Calculations with MACE-MPA-0 in MACE give the maximum zone-centre phonon frequency without LO shift and mean nearest-neighbour distance shown here. The set holds 15 crystals of three elements. Unlike the other values, the mean atomic mass is not computed. It is read off the formula.

| crystal | structure | mean atomic mass (u) | max. phonon at Γ, no LO shift (cm⁻¹) | mean nearest-neighbour distance (Å) |
|---|---|---|---|---|
| Mg2FeH6 | Fm-3m | 12.3 | 1912 | 1.72 |
| MgTiO3 | P4mm | 24.0 | 847 | 1.89 |
| MoSnO4 | Cmmm | 46.4 | 704 | 2.05 |
| BeCd3O4 | Cm | 51.3 | 690 | 1.93 |
| Ti2VC2 | P6_3/mmc | 34.1 | 590 | 2.08 |
| YGa2N3 | Immm | 45.1 | 540 | 2.13 |
| TaVC | P3m1 | 81.3 | 537 | 2.10 |
| Co2RuSi6 | P-3m1 | 43.0 | 355 | 2.33 |
| Ga3As2P | Cm | 65.0 | 335 | 2.42 |
| Na6SeC | P-6m2 | 28.6 | 313 | 2.74 |
| KLuS2 | R-3m | 69.5 | 272 | 2.83 |
| CoPtGe2 | Pmn2_1 | 99.8 | 261 | 2.42 |
| Ni3Ag2Au | P-3m1 | 98.1 | 186 | 2.65 |
| Ni2PdSn | Heusler | 85.6 | 182 | 2.64 |
| Sn2SeS | P4/mmm | 87.1 | 92 | 2.98 |

Maximum zone-centre phonon frequency without LO shift and mean nearest-neighbour distance tend to move in opposite directions. Where the maximum zone-centre phonon frequency without LO shift is higher, the mean nearest-neighbour distance is mostly smaller. One exception is KLuS2 compared with Ni2PdSn. The maximum zone-centre phonon frequency without LO shift of KLuS2 is higher (272 cm⁻¹ against 182 cm⁻¹). Its mean nearest-neighbour distance, 2.83 Å, is still larger than the 2.64 Å of Ni2PdSn. The highest maximum zone-centre phonon frequency without LO shift belongs to Mg2FeH6 (1912 cm⁻¹). The lowest maximum zone-centre phonon frequency without LO shift belongs to Sn2SeS (92 cm⁻¹).